## Results for films with (110) faces: electron affinity, band gap and ionisation energy

The table lists the electron affinity, band gap and ionisation energy of 18 films with (110) faces. All values were calculated with PBE in GPAW. Before these calculations, the structures had been relaxed with PBEsol.

\begin{tabular}{lrrrrr}
\hline
crystal & crystal structure & film & electron affinity (eV) & band gap (eV) & ionisation energy (eV) \\
\hline
YNbO4(110) & C2/c & 9.5 Å & 1.9 & 3.43 & 5.290 \\
Na2PS3(110) & C2/m & 5.6 Å & 2.0 & 2.96 & 4.986 \\
NaBr(110) & rock salt & 16.7 Å & 2.2 & 3.71 & 5.952 \\
SnC(110) & zinc blende & 8.9 Å, H-capped & 2.6 & 1.85 & 4.456 \\
ZnTe(110) & zinc blende & 17.3 Å & 3.4 & 1.69 & 5.090 \\
Si3SeO5(110) & – & 11 Å, Se at the surface & 3.4 & 2.74 & 6.152 \\
Pb2SeS(110) & P4/mmm & 9.0 Å & 3.5 & 0.69 & 4.156 \\
AlSb(110) & zinc blende & 4.4 Å & 3.5 & 1.43 & 4.937 \\
ZnSe(110) & zinc blende & 6.0 Å & 3.6 & 2.04 & 5.635 \\
InAs(110) & zinc blende & 8.6 Å & 4.0 & 0.88 & 4.888 \\
Sn7Se5S2(110) & C2/m & 8.1 Å & 4.1 & 0.66 & 4.723 \\
KBiS2(110) & P4/mmm & 11.8 Å & 4.1 & 0.15 & 4.265 \\
GaN(110) & zinc blende & 11.3 Å & 4.1 & 1.67 & 5.789 \\
GaAgSe2(110) & I-42d & 8.4 Å & 4.2 & 1.45 & 5.638 \\
MgCdS2(110) & P4/mmm & 13.3 Å & 4.5 & 0.22 & 4.756 \\
CdSnAs2(110) & I-42d & 6.5 Å & 4.7 & 0.28 & 4.935 \\
AlP(110) & zinc blende & 5.8 Å & 5.1 & 0.37 & 5.455 \\
TiS2(110) & I-42d & 5.7 Å & 5.4 & 1.03 & 6.424 \\
\hline
\end{tabular}

NaBr(110) has the largest band gap in the table, at 3.71 eV. KBiS2(110) has the smallest, at 0.15 eV. The electron affinity tends to fall as the band gap rises. It is mostly smaller where the band gap is larger. TiS2(110) and KBiS2(110) break the tendency. With 1.03 eV, the band gap of TiS2(110) is larger than the 0.15 eV of KBiS2(110). Its electron affinity, 5.4 eV, is larger than the 4.1 eV of KBiS2(110). GaN(110) and Pb2SeS(110) form another exception. GaN(110) has the larger band gap, 1.67 eV against 0.69 eV. Its electron affinity is nonetheless larger, 4.1 eV against 3.5 eV.